## Calculated volume per atom and density of elemental crystals

Using VASP 6.6.1, the volume per atom and density of 10 elemental crystals were calculated with r2SCAN+D3(BJ). The results are tabulated below.

<table>
<tr><th>crystal</th><th>structure</th><th>volume per atom (Å³)</th><th>density (g/cm³)</th></tr>
<tr><td>K</td><td>fcc</td><td>74.4</td><td>0.87</td></tr>
<tr><td>Na</td><td>bcc</td><td>36.1</td><td>1.06</td></tr>
<tr><td>Ba</td><td>Pm-3m</td><td>58.3</td><td>3.91</td></tr>
<tr><td>As</td><td>Cmce</td><td>23.4</td><td>5.32</td></tr>
<tr><td>Te</td><td>P3_121</td><td>34.3</td><td>6.17</td></tr>
<tr><td>V</td><td>bcc</td><td>13.1</td><td>6.48</td></tr>
<tr><td>Ge</td><td>P6/mmm</td><td>18.3</td><td>6.59</td></tr>
<tr><td>Sn</td><td>I4/mmm</td><td>26.8</td><td>7.35</td></tr>
<tr><td>Bi</td><td>C2/m</td><td>33.0</td><td>10.53</td></tr>
<tr><td>Ta</td><td>bcc</td><td>17.9</td><td>16.80</td></tr>
</table>

Where the density is higher, the volume per atom is usually smaller. Not all crystals follow this pattern. For Bi, the density is 10.53 g/cm³ and thus higher than the 6.48 g/cm³ of V, while the volume per atom of Bi (33.0 Å³) is larger than that of V (13.1 Å³). That Bi is denser than V despite a larger volume per atom is due to the mass of its atoms. On average they weigh 209 u, compared with 51 u in V, and density is mean atomic mass over volume per atom.